Calculated density of states near the Fermi level and formation energy for crystals that contain copper

The table lists the density of states near the Fermi level and formation energy of 11 crystals that contain copper. I calculated all values with LDA in SIESTA 5.4.2.

| crystal | DOS within 0.2 eV of the Fermi level (states/eV per atom) | formation energy (eV/atom) |
|---|---|---|
| Al3NiCuRh (Amm2) | 0.323 | -0.69 |
| TaCuIr2 (P4/mmm) | 0.178 | -0.43 |
| SrCu2As2 (P-3m1) | 0.683 | -0.38 |
| ZrZnCu2 (Heusler) | 0.297 | -0.29 |
| Ti2CoCu (P2_1/m) | 1.019 | -0.18 |
| CuWSe4 (P2/m) | 0.498 | -0.09 |
| AlNiCu6 (R-3m) | 0.403 | -0.06 |
| Al4CuAg (I422) | 0.347 | -0.06 |
| Cu4Pt (R-3m) | 0.312 | -0.02 |
| CuSn (NiAs type) | 0.313 | 0.02 |
| V3InCu3Pd (P4mm) | 0.764 | 0.05 |

The density of states near the Fermi level is highest for Ti2CoCu (1.019 states/eV per atom) and lowest for TaCuIr2 (0.178 states/eV per atom). The formation energy does not follow the density of states near the Fermi level in any clear way here.